This section turns to 19 crystals of four elements, whose transverse speed of sound and volume per atom were computed with PBE as implemented in the unnamed plane-wave code and are listed in the table that follows.

| crystal | transverse speed of sound (km/s) | volume per atom (Å³) |
|---|---|---|
| MgZnGe2O6 (R3) | 3.7 | 10.22 |
| Sc4AlGaN6 (C2/m) | 5.2 | 10.69 |
| ScAlIn2O6 (R3) | 3.6 | 11.68 |
| Mg4Si3SnN8 (R3m) | 4.4 | 11.85 |
| Si4GePbN8 (Pm) | 3.8 | 12.10 |
| LuYTa2O8 (P2) | 2.5 | 12.50 |
| YInB2N4 (Cm) | 2.7 | 12.84 |
| ScGaAu2O4 (P-3m1) | 2.3 | 13.31 |
| CaAlGa3O7 (P1) | 3.1 | 13.70 |
| KLaHf2O6 (P4/mmm) | 3.5 | 14.15 |
| ZrSiN2O (P2_1) | 3.4 | 16.08 |
| Li4GaBSb2 (R-3m) | 2.3 | 17.28 |
| ZrHfSiGe (Pmma) | 2.1 | 18.64 |
| Be2CdHgS4 (P3m1) | 2.4 | 19.89 |
| CsLiCrO4 (F-43m) | 2.0 | 19.89 |
| CdCu3SeS3 (Amm2) | 1.7 | 20.21 |
| MgZnCd2S4 (Amm2) | 2.0 | 24.91 |
| ZnAlGaSe4 (I-4) | 2.3 | 24.96 |
| Cd6TeSeS4 (C222) | 1.8 | 28.16 |

The volume per atom and the transverse speed of sound tend to run in opposite directions here: a larger volume per atom usually goes together with a lower transverse speed of sound. KLaHf2O6 runs against this tendency: its volume per atom of 14.15 Å³ is larger than that of LuYTa2O8 (12.50 Å³), yet its transverse speed of sound, 3.5 km/s, is higher than the 2.5 km/s found for LuYTa2O8.